### Degree of spin polarisation near the Fermi level and density of states near the Fermi level of crystals with the Heusler structure

We consider 10 crystals with the Heusler structure. Their degree of spin polarisation near the Fermi level and density of states near the Fermi level were calculated at the r2SCAN+rVV10 level with the unnamed code and are listed in the table.

| crystal | degree of spin polarisation (%) | DOS within 0.2 eV of the Fermi level (states/eV per atom) |
|---|---|---|
| TiMnRh2 | 19.5 | 0.28 |
| MnAg2Sn | 23.8 | 0.24 |
| MnNi2Sn | 25.1 | 0.52 |
| AlFeCo2 | 37.3 | 0.27 |
| MnRh2Sn | 58.9 | 0.29 |
| TmInFe2 | 78.7 | 2.34 |
| TmInAu2 | 81.3 | 2.29 |
| TmInAg2 | 83.7 | 2.31 |
| AlFe2Mo | 90.6 | 0.78 |
| AlCo2Mo | 93.6 | 0.56 |

- A higher density of states near the Fermi level is mostly accompanied by a higher degree of spin polarisation near the Fermi level in this set, though not in every case.
- An example that departs from the trend is TmInFe2. Its density of states near the Fermi level of 2.34 states/eV per atom lies above the 0.56 states/eV per atom of AlCo2Mo, yet its degree of spin polarisation near the Fermi level is lower: 78.7 % against 93.6 %.
- Of all entries, TmInFe2 shows the highest density of states near the Fermi level and MnAg2Sn the lowest, at 2.34 states/eV per atom and 0.24 states/eV per atom respectively.